# Computed volume per atom and density: crystals that contain molybdenum

This page collects calculated volume per atom and density for 12 crystals that contain molybdenum. The calculations were carried out in the unnamed plane-wave code at the PBE level. The mean atomic mass is not a calculated result but follows from the formula.

| crystal | volume per atom (Å³) | mean atomic mass (u) | density (g/cm³) |
|---|---|---|---|
| HfMoTe5 (P4/mmm) | 29.2 | 130.3 | 7.4 |
| InMoSe3 (P-6m2) | 27.4 | 89.5 | 5.4 |
| Hf2Mo (P6/mmm) | 19.4 | 151.0 | 12.9 |
| MoAs3 (I4/mmm) | 17.1 | 80.2 | 7.8 |
| TiMo2Ge6 (I4/mmm) | 15.6 | 75.1 | 8.0 |
| Mo3Si (P6_3/mmc) | 15.0 | 79.0 | 8.8 |
| ZrMo3C (P4/nmm) | 14.9 | 78.2 | 8.7 |
| Ru5Mo (P-6m2) | 14.1 | 100.2 | 11.8 |
| NaLaMnMoO6 (P-1) | 12.2 | 40.9 | 5.6 |
| MoH6 (Cmmm) | 9.0 | 14.6 | 2.7 |
| NaMoH4 (P6/mmm) | 8.4 | 20.5 | 4.1 |
| MoH6 (Cm) | 7.9 | 14.6 | 3.1 |

Among the listed crystals, the volume per atom is largest for HfMoTe5, at 29.2 Å³, and smallest for MoH6 (Cm), at 7.9 Å³. Crystals with a higher mean atomic mass tend to have a larger volume per atom as well. An exception is found for Ru5Mo and TiMo2Ge6: the mean atomic mass of Ru5Mo is higher (100.2 u against 75.1 u), yet its volume per atom is smaller (14.1 Å³ against 15.6 Å³). The 3 crystals that contain hydrogen have a mean volume per atom of 8.4 Å³, the others one of 18.3 Å³.